Each row of the table is one of 17 films with (111) faces. The columns give the surface energy and mean nearest-neighbour distance. These are results of MEAM calculations in LAMMPS.

| crystal | crystal structure | film | surface energy (J/m²) | mean nearest-neighbour distance (Å) |
|---|---|---|---|---|
| Fe(111) | bcc | 5.7 Å | 2.535 | 2.378 |
| Co(111) | fcc | 8.1 Å | 1.922 | 2.456 |
| Ti2Ni(111) | antifluorite | 6.8 Å | 2.344 | 2.456 |
| MnNi3(111) | Cu3Au type | 4.1 Å | 1.561 | 2.466 |
| Ni(111) | fcc | 12.0 Å | 1.599 | 2.474 |
| FeNi3(111) | Cu3Au type | 6.1 Å | 1.924 | 2.483 |
| Al2Pt(111) | antifluorite | 6.8 Å | 0.524 | 2.526 |
| AlFe3(111) | Cu3Au type | 8.3 Å | 1.872 | 2.536 |
| Fe3Pt(111) | Cu3Au type | 8.6 Å | 2.318 | 2.570 |
| W(111) | bcc | 10.1 Å | 4.007 | 2.628 |
| CoPt3(111) | Cu3Au type | 8.8 Å | 1.857 | 2.668 |
| Rh(111) | fcc | 4.4 Å | 2.600 | 2.687 |
| VPt3(111) | Cu3Au type | 6.7 Å | 2.081 | 2.689 |
| AlPt3(111) | Cu3Au type | 8.9 Å | 1.771 | 2.696 |
| FePd3(111) | Cu3Au type | 11.0 Å | 1.776 | 2.700 |
| Ir(111) | fcc | 19.9 Å | 2.837 | 2.715 |
| Zr(111) | fcc | 12.9 Å | 2.064 | 3.205 |

Compare the surface energy with the mean nearest-neighbour distance. No clear pattern appears. 3 crystals in the table contain aluminium. Their mean surface energy is 1.389 J/m². The mean for the others is 2.245 J/m².